Calculated values for crystals that contain rubidium: minimum direct gaps

Collected below are the minimum direct gaps of 7 crystals that contain rubidium, obtained from RPBE calculations carried out with Quantum ESPRESSO. For the structures themselves, a prior relaxation with PBEsol was used. The mean atomic mass is not a calculated result. It follows directly from the chemical formula.

```
crystal,minimum direct gap (eV),mean atomic mass (u)
Rb2S3N2O3 (Pm),1.3,34.31
Rb2Ca2BrCl5 (Cmmm),5.1,50.82
Rb2AgAsO4 (P2_1/m),1.8,52.22
Rb2AgSbO4 (P2_1/m),1.3,58.07
Rb4PF (P-6m2),0.7,65.31
Rb4PCl (P-6m2),0.6,68.05
Rb4PBr (P-6m2),0.5,75.46
```

A larger minimum direct gap generally goes along with a lower mean atomic mass in this table. Counter to this trend, the minimum direct gap of Rb2AgAsO4 (1.8 eV) is larger than that of Rb2S3N2O3 (1.3 eV), and yet the mean atomic mass of Rb2AgAsO4 (52.22 u) is higher than that of Rb2S3N2O3 (34.31 u). Along Rb4PF 0.7 eV, Rb4PCl 0.6 eV, Rb4PBr 0.5 eV, where only one element changes as one goes down its group, the minimum direct gap diminishes from each member to the next.